Properties of point defects in crystals that contain copper: distance to the site's neighbours and change in volume per atom

In the following table, 16 point defects in crystals that contain copper are compared by their distance to the site's neighbours and change in volume per atom, as calculated with PET-OMat-S in UPET.

| crystal | crystal structure | defect | mean distance to neighbours (Å) | change in volume (%) |
|---|---|---|---|---|
| NiCu9 | P-6m2 | 11.1% Ag | 2.70 | 6.1 |
| GaCuTe2 | R3m | Pb-doped, cell of 28 atoms | 3.09 | 5.8 |
| Cu | fcc | Pb-doped, cell of 27 atoms | 2.68 | 4.8 |
| BaCu | P6_3/mmc | 25% Pd | 2.61 | 2.7 |
| AlCuNCl | P3m1 | 11.1% Zn | 2.00 | 1.7 |
| Ni3Cu3Sn2 | Pmm2 | Ag-doped, cell of 32 atoms | 2.76 | 1.5 |
| GaCuO2 | P6_3/mmc | 6.25% F | 2.12 | 1.4 |
| Cu2ZnSnS4 | I-4 | 12.5% Mn, −0.8% biaxial strain in the (001) plane | 2.37 | 1.1 |
| YCuO2 | R-3m | Mg-doped, cell of 28 atoms | 1.89 | 0.3 |
| MgZnCu | Imma | 12.5% Cd | 3.01 | 0.3 |
| LaCu5 | P6/mmm | Sr-doped, cell of 36 atoms | 3.22 | 0.1 |
| Al2Cu | CdI2 type | Mn-doped, cell of 27 atoms | 2.72 | -0.2 |
| ZrCu5 | F-43m | Hf-doped, cell of 24 atoms | 2.87 | -0.3 |
| CaCuP | P6_3/mmc | Ni-doped, cell of 24 atoms | 2.27 | -0.4 |
| CsCuC2 | P4_2/mmc | N-doped, cell of 32 atoms | 1.19 | -0.5 |
| Al2NiCu | Cm | 25% Fe | 2.67 | -0.7 |

Knowing the distance to the site's neighbours of a crystal in this table gives little indication of its change in volume per atom. Pb-doped Cu and Mn-doped Al2Cu have nearly the same distance to the site's neighbours (2.68 Å and 2.72 Å), but their change in volume per atom differs clearly: 4.8 % against -0.2 %.